**Elastic constant C44, maximum atomic spin moment and band gap for a set of crystals of two elements**

This table summarises the elastic constant C44, maximum atomic spin moment and band gap of 9 crystals of two elements. The values are not measured but were calculated with rev-vdW-DF2 in VASP. Of the quantities listed, only the mean atomic mass is independent of the calculations, since it is fixed by the formula.

| crystal | mean atomic mass (u) | C44 (GPa) | max. spin moment of an atom (μB) | band gap (eV) |
|---|---|---|---|---|
| NiO (P4/nmm) | 37 | 0.38 | 0.1 | 0.00 |
| FeCl2 (R-3m) | 42 | 6.52 | 3.5 | 0.00 |
| FeBr2 (CdI2 type) | 72 | 6.29 | 3.5 | 0.00 |
| NiBr2 (CdI2 type) | 73 | 6.46 | 1.3 | 0.42 |
| CoBr2 (CdI2 type) | 73 | 6.80 | 2.4 | 0.00 |
| FePd (CsCl type) | 81 | 73.56 | 3.0 | 0.00 |
| CoI2 (CdI2 type) | 104 | 6.90 | 0.9 | 0.00 |
| MnPt3 (Cu3Au type) | 160 | 119.19 | 3.7 | 0.00 |
| NiPt3 (Cu3Au type) | 161 | 107.89 | 0.6 | 0.00 |

As a rule, though with some exceptions, the crystals with a higher mean atomic mass are also those with a higher elastic constant C44. FeBr2 departs from this trend. Its mean atomic mass is higher than that of FeCl2 (72 u against 42 u), yet its elastic constant C44 is lower (6.29 GPa against 6.52 GPa).

A mean elastic constant C44 of 6.52 GPa is found for the 3 crystals that contain bromine, as against 52.41 GPa for the rest of the table. MnPt3 stands at the upper end of the range, with an elastic constant C44 of 119.19 GPa, and NiO at the lower end, with 0.38 GPa.